Mean nearest-neighbour distance and band gap of crystals that contain oxygen

The table below lists the mean nearest-neighbour distance and band gap of 6 crystals that contain oxygen, calculated with PBEsol in VASP 6.6.1.

```
crystal,structure,mean nearest-neighbour distance (Å),band gap (eV)
P2TeO2,I4/mmm,2.2293,0.000
RbLaV2O6,Fm-3m,2.0759,0.000
Fe3TeO6,R-3,1.9787,0.000
SrZn2CO,P3m1,2.1929,0.000
Ba2CeMoO6,P4/mmm,2.2211,0.000
WSnO5,Cc,1.8792,1.528
```

If the crystals are compared in pairs, the one with the larger band gap usually has the smaller mean nearest-neighbour distance. P2TeO2 has the largest mean nearest-neighbour distance in the table, at 2.2293 Å, whereas the smallest mean nearest-neighbour distance belongs to WSnO5, at 1.8792 Å.

As is usual for PBEsol, the calculated band gaps are likely to be smaller than measured ones.